Results for films with (110) faces that contain nitrogen: mean nearest-neighbour distance and surface energy

Entries: 9 films with (110) faces that contain nitrogen. Columns: mean nearest-neighbour distance and surface energy, as calculated with MACE-MPA-0 in MACE.

| crystal | crystal structure | film | mean nearest-neighbour distance (Å) | surface energy (J/m²) |
|---|---|---|---|---|
| ZrHfN2(110) | P4/mmm | 11.3 Å | 2.226 | 1.40 |
| Y2Sc3N5(110) | I4/mmm | 4.7 Å | 2.160 | 0.92 |
| Sc2GaInN4(110) | P4/mmm | 4.5 Å | 2.143 | 0.92 |
| ZrCrN2(110) | P4/mmm | 4.4 Å | 2.083 | 1.10 |
| Ti3NbN4(110) | P4/mmm | 10.8 Å | 2.076 | 1.13 |
| NbCr2WN2(110) | P4mm | 8.5 Å | 2.031 | 1.69 |
| TiCrN2(110) | P4/mmm | 6.2 Å | 2.024 | 1.13 |
| GaN(110) | zinc blende | 9.5 Å | 1.916 | 1.54 |
| BN(110) | zinc blende | 12.8 Å | 1.541 | 2.86 |

As a rule, though not without exceptions, a crystal with a larger mean nearest-neighbour distance has a lower surface energy. Not every pair follows this. For ZrHfN2(110) the mean nearest-neighbour distance is 2.226 Å, for ZrCrN2(110) it is 2.083 Å, yet the surface energy of ZrHfN2(110), at 1.40 J/m², is higher than the 1.10 J/m² of ZrCrN2(110).